The table lists ionisation energy and mean nearest-neighbour distance for 18 films that contain arsenic. All values were calculated with PBE in VASP.

| crystal | crystal structure | film | ionisation energy (eV) | mean nearest-neighbour distance (Å) |
|---|---|---|---|---|
| AlGaAsN(11-20) | R3m | 3.5 Å | 5.43 | 1.9831 |
| AlB2AsP2(11-20) | P3m1 | 8.7 Å | 5.12 | 2.0355 |
| Al4AsP3(11-20) | R3m | 3.9 Å | 5.93 | 2.3200 |
| Ga2AsP(100) | Pmn2_1 | 5.9 Å | 5.47 | 2.3852 |
| AlGa2As2P(010) | Imm2 | 8.0 Å | 5.15 | 2.4145 |
| Al4SbAsP2(11-20) | R3m | 8.1 Å | 5.17 | 2.4209 |
| GaInAsP(11-20) | P3m1 | 6.2 Å | 5.38 | 2.4380 |
| AlAs(11-20) | wurtzite | 8.1 Å | 5.50 | 2.4454 |
| Cd2Si2BiAs3(11-20) | – | 8 Å, Bi at the surface | 4.39 | 2.4602 |
| GaIn2AsP2(010) | Imm2 | 6.2 Å | 4.99 | 2.5168 |
| GaIn2As3(100) | Imm2 | 8.5 Å | 4.91 | 2.5449 |
| In3SbAsP(100) | Imm2 | 11.1 Å | 4.65 | 2.6567 |
| In2SbAs(11-20) | P3m1 | 4.5 Å | 5.12 | 2.6773 |
| NaAlAsI(110) | Fmmm | 14.7 Å | 4.26 | 2.6874 |
| LiCdAs(110) | half-Heusler | 6.7 Å | 4.32 | 2.6889 |
| CeAg2As2(11-20) | P-3m1 | 8.7 Å | 4.18 | 2.6980 |
| SrIn2As2(11-20) | P6_3/mmc | 4.3 Å | 3.72 | 2.7024 |
| NaMgAs(001) | P4/nmm | 21.6 Å | 3.00 | 2.8325 |

The ionisation energy and the mean nearest-neighbour distance tend to move in opposite directions. Crystals with a higher ionisation energy mostly have a smaller mean nearest-neighbour distance. AlAs(11-20) goes against this trend. Its ionisation energy is higher than that of AlB2AsP2(11-20), 5.50 eV against 5.12 eV. Yet its mean nearest-neighbour distance is larger, 2.4454 Å against 2.0355 Å.

At the top of the ionisation energy range is Al4AsP3(11-20), with 5.93 eV. At the bottom is NaMgAs(001), with 3.00 eV. Of the crystals listed, 8 contain phosphorus. On average, their ionisation energy is 5.23 eV. For the others it is 4.48 eV. Compare AlGaAsN(11-20) and Ga2AsP(100). Their ionisation energies are 5.43 eV and 5.47 eV, nearly equal. Their mean nearest-neighbour distances are 1.9831 Å and 2.3852 Å, clearly apart.